Table of bulk modulus, elastic constant C33 and minimum optical phonon frequency for crystals of two elements

This table holds 8 crystals of two elements. Its columns give the bulk modulus, elastic constant C33 and minimum optical phonon frequency. All values came from EAM calculations in LAMMPS 22 Jul 2025.

```
crystal	structure	bulk modulus (GPa)	C33 (GPa)	min. optical phonon at Γ (cm⁻¹)
Cu3Pd2	R-3m	152	252	51.43
Fe2Pd3	R-3m	165	254	56.29
Zr2Ta3	R-3m	156	236	104.98
AuPd	P4/mmm	177	200	107.81
CoNi2	CdI2 type	180	333	118.78
CoCu	P4/nmm	136	171	128.39
TiMo8	I4/mmm	239	409	136.30
CoNi8	I4/mmm	180	242	175.97
```

The bulk modulus was highest for TiMo8 (239 GPa) and lowest for CoCu (136 GPa). Bulk modulus and elastic constant C33 tended to rise together. A higher bulk modulus usually came with a higher elastic constant C33.

An exception appeared with AuPd. Its bulk modulus of 177 GPa exceeded the 152 GPa of Cu3Pd2. Its elastic constant C33 of 200 GPa was nonetheless lower than that of Cu3Pd2, which was 252 GPa. CoNi8 and Fe2Pd3 also broke the trend. The bulk modulus of CoNi8 was 180 GPa, and that of Fe2Pd3 was 165 GPa. So CoNi8 had the higher bulk modulus. Even so, its elastic constant C33 of 242 GPa was lower than the 254 GPa of Fe2Pd3. Compare AuPd with CoNi2. Their bulk modulus values were close, 177 GPa and 180 GPa. Their elastic constant C33 values, 200 GPa and 333 GPa, were clearly apart.